# Table: band gaps for crystals of space group P3m1

In this table you will find 16 crystals of space group P3m1. I computed their band gaps with HSE06, running the unnamed code. Before these calculations, the structures had been relaxed with another method, namely PBEsol. I have included the mean atomic mass, but it was not calculated in the same sense as the other columns. It comes from the formula alone.

| crystal | mean atomic mass (u) | band gap (eV) |
|---|---|---|
| TiSi3O8 | 21.7 | 6.08 |
| ZrSi3O8 | 25.3 | 6.06 |
| HfSi3O8 | 32.6 | 6.05 |
| LaLu3O6 | 76.0 | 5.50 |
| MgZnO2 | 30.4 | 3.36 |
| MgZn3O4 | 35.6 | 2.88 |
| MgZnSnO3 | 42.7 | 1.78 |
| HgCdSe2 | 117.7 | 0.60 |
| ZnSnO2 | 54.0 | 0.34 |
| AlGaAsN | 46.4 | 0.00 |
| Ag2AuSn | 132.9 | 0.00 |
| Ta3VN2 | 103.6 | 0.00 |
| ScIn4SbAs5N | 84.6 | 0.00 |
| GaIn5SbP5 | 76.7 | 0.00 |
| TiTa2NbN4 | 69.8 | 0.00 |
| Sr3ZrHfRuO9 | 51.8 | 0.00 |

As a rough rule, the higher the mean atomic mass, the smaller the band gap, with some exceptions. Compare HgCdSe2 and AlGaAsN. The mean atomic mass is 117.7 u for HgCdSe2 and 46.4 u for AlGaAsN, the band gap 0.60 eV and 0.00 eV. Here the crystal with the higher mean atomic mass has the larger band gap, contrary to the trend. Another exception I want to point out is LaLu3O6 against MgZnSnO3: LaLu3O6 has the higher mean atomic mass (76.0 u versus 42.7 u), but its band gap of 5.50 eV is larger than the 1.78 eV of MgZnSnO3.